### The distance to the site's neighbours, density of states near the Fermi level and change in volume per atom of point defects in crystals that contain germanium

For 14 point defects in crystals that contain germanium I calculated the distance to the site's neighbours, density of states near the Fermi level and change in volume per atom with PBE, using VASP, and the following table sets out the results.

```
crystal    crystal structure                                                                 defect  mean distance to neighbours (Å)  DOS within 0.4 eV of the Fermi level (states/eV per atom)  change in volume (%)
Ge5C3                   Pmm2                                                                16.7% P                             2.34                                                       0.17                   8.5
Si2GeC                   R3m                                             Sb-doped, cell of 32 atoms                             2.32                                                       0.17                   4.8
Si3Ge                     C2                                                                 25% Sb                             2.65                                                       0.25                   2.8
Ti2SiGe                 Cmmm                                                                 25% Nb                             2.85                                                       0.61                   2.1
Si8GeC7                   Pm                                                                7.14% B                             1.96                                                       0.04                   1.4
Ti4Si7Ge                  C2                                                               8.33% Hf                             2.75                                                       0.36                   1.3
Mn3Co3Ge2               Amm2                                                                 25% Zn                             2.57                                                       1.16                   0.8
PdIrGe                 P-62m                                             As-doped, cell of 27 atoms                             2.67                                                       0.68                   0.1
W3Si4Ge2              I4/mmm                                                                 10% Al                             2.68                                                       0.20                  -0.1
Si2Ge2Sn                 R3m                                                                 25% Ga                             2.50                                                       0.20                  -0.1
Pt4Si3Ge                  Pm                                                               16.7% Zn                             2.70                                                       0.24                  -0.1
Si2GeSnC2               P3m1                                                                 25% Ga                             2.31                                                       0.13                  -0.3
BaAlGe                 P-6m2  Zn-doped, +2.25% biaxial strain in the (0001) plane, cell of 24 atoms                             2.57                                                       0.54                  -0.4
Ge4Sn                   C2/m                                                                12.5% P                             2.47                                                       0.16                  -1.5
```

As a rough rule, the larger the distance to the site's neighbours, the higher the density of states near the Fermi level, with some exceptions. I would point to Pt4Si3Ge with 16.7% Zn and Mn3Co3Ge2 with 25% Zn as a case that goes against this. Although Pt4Si3Ge with 16.7% Zn has the larger distance to the site's neighbours (2.70 Å, compared with 2.57 Å), its density of states near the Fermi level (0.24 states/eV per atom) is lower than that of Mn3Co3Ge2 with 25% Zn (1.16 states/eV per atom). For As-doped PdIrGe and W3Si4Ge2 with 10% Al the distance to the site's neighbours is nearly the same, 2.67 Å and 2.68 Å, whereas the density of states near the Fermi level is clearly different, 0.68 states/eV per atom and 0.20 states/eV per atom.